### Crystals of space group P3m1 that contain nitrogen and their calculated density and volume per atom

The table below lists the density and volume per atom of 9 crystals of space group P3m1 that contain nitrogen, as calculated with PET-MAD-S 1.6 in UPET. The mean atomic mass is given for reference. It is determined by the formula rather than by the calculations.

```
crystal    density (g/cm³)  mean atomic mass (u)  volume per atom (Å³)
VW7N8                15.11                    91                 9.956
TaVN                 11.47                    82                11.863
AlGaIn2N4             6.03                    48                13.165
GaIn5N6               6.78                    61                14.861
YAl3B2N6              3.79                    23                10.061
Al5In3N8              5.00                    37                12.271
TaNb2VN4              9.52                    59                10.333
Ta2Nb5VN8             8.08                    62                12.716
Al2InPN2              4.17                    38                15.117
```

The highest density in the table belongs to VW7N8 (15.11 g/cm³), the lowest to YAl3B2N6 (3.79 g/cm³). In most cases, the crystals whose mean atomic mass is higher are also those whose density is higher. One exception is GaIn5N6. Its mean atomic mass of 61 u exceeds the 59 u of TaNb2VN4, while its density, at 6.78 g/cm³, is lower than that of TaNb2VN4, at 9.52 g/cm³. One might expect GaIn5N6, with its heavier atoms, to be the denser of the two. It is not, because each atom takes up more room: 14.861 Å³ as against 10.333 Å³ for TaNb2VN4. As density equals mean atomic mass divided by volume per atom, this is the whole explanation. Averaged over the 4 crystals that contain vanadium, the density is 11.04 g/cm³. For the remaining crystals the mean is 5.15 g/cm³.